We calculated the formation energy, volume per atom and density of 8 crystals of space group P3m1 that contain nitrogen with MACE-MPA-0+D3(BJ), running the calculations in MACE 0.3.16. The table gathers the results. Note the difference in origin: the mean atomic mass follows from the formula, not from the calculations.

| crystal | formation energy (eV/atom) | mean atomic mass (u) | volume per atom (Å³) | density (g/cm³) |
|---|---|---|---|---|
| Al2PN | -0.8124 | 24.74 | 14.826 | 2.770 |
| Al5GaN6 | -1.3971 | 24.06 | 10.602 | 3.768 |
| YAl2N3 | -1.2901 | 30.82 | 12.869 | 3.976 |
| Al2InN3 | -0.9564 | 35.13 | 11.986 | 4.867 |
| Ga2PN | -0.2736 | 46.11 | 15.496 | 4.941 |
| ScGa2N3 | -0.9634 | 37.74 | 12.288 | 5.099 |
| In2PN | 0.0188 | 68.66 | 20.219 | 5.638 |
| AlGaIn2N4 | -0.4791 | 47.80 | 13.152 | 6.035 |

- For density, the table runs from 2.770 g/cm³ for Al2PN up to 6.035 g/cm³ for AlGaIn2N4.
- Sort the rows by mean atomic mass and the density mostly climbs along with it, so a higher mean atomic mass usually means a higher density.
- The trend breaks for Al2PN and Al5GaN6: Al2PN has a higher mean atomic mass (24.74 u, against 24.06 u for Al5GaN6), but the density of Al2PN is lower, at 2.770 g/cm³ against 3.768 g/cm³.
- Although the atoms of Al2PN are heavier, it is the less dense of the two. This is because its volume per atom is 14.826 Å³, compared with 10.602 Å³ for Al5GaN6.